## Calculated minimum direct gaps of crystals of three elements

Calculations with FLEUR at the PBEsol level yielded the minimum direct gaps reported below for 9 crystals of three elements. The geometries were taken from earlier relaxations performed with r2SCAN. The column of mean atomic masses is derived from the formulas and is not a result of the calculations.

| crystal | minimum direct gap (eV) | mean atomic mass (u) |
|---|---|---|
| ScOF (P2_1/c) | 4.60 | 26.65 |
| Al3InN4 (Cm) | 2.23 | 31.47 |
| GaB2As3 (P3m1) | 0.54 | 52.68 |
| K2PtCl6 (Fm-3m) | 1.66 | 54.00 |
| CsAgCl2 (P4/nmm) | 2.41 | 77.92 |
| TaCu3Se4 (P-43m) | 2.01 | 85.93 |
| CsCdBr3 (cubic perovskite) | 1.01 | 97.01 |
| NbRhSn (half-Heusler) | 0.90 | 104.84 |
| HfRhBi (half-Heusler) | 0.16 | 163.46 |

Across the table, the minimum direct gap generally runs opposite to the mean atomic mass: where the mean atomic mass is higher, the minimum direct gap is usually smaller. Not all pairs follow the trend. For TaCu3Se4, the mean atomic mass is higher than for GaB2As3 (85.93 u against 52.68 u), while the minimum direct gap of TaCu3Se4 (2.01 eV) is larger than that of GaB2As3 (0.54 eV). Of all entries, ScOF shows the largest minimum direct gap, 4.60 eV, and HfRhBi the smallest, 0.16 eV.